# Calculated lattice parameter a and density of crystals of space group Ima2 that contain phosphorus

We calculated the lattice parameter a and density of 6 crystals of space group Ima2 that contain phosphorus with PBE, using the unnamed plane-wave code. The values are collected below.

| crystal | a (Å) | density (g/cm³) |
|---|---|---|
| Ga2SbP | 8.292 | 4.8 |
| K2MnPI | 6.696 | 2.8 |
| K2NaAlAsP | 6.415 | 2.4 |
| GaAlP2 | 7.789 | 3.2 |
| AlInP2 | 8.098 | 3.6 |
| AlIn3P2N2 | 7.591 | 4.9 |

Crystals with a larger lattice parameter a mostly have a higher density as well. The tendency does not hold for AlInP2 and AlIn3P2N2. With a lattice parameter a of 8.098 Å against 7.591 Å, AlInP2 still has a density of 3.6 g/cm³, which is lower than the 4.9 g/cm³ of AlIn3P2N2. AlIn3P2N2 has the highest density, at 4.9 g/cm³. K2NaAlAsP has the lowest, at 2.4 g/cm³.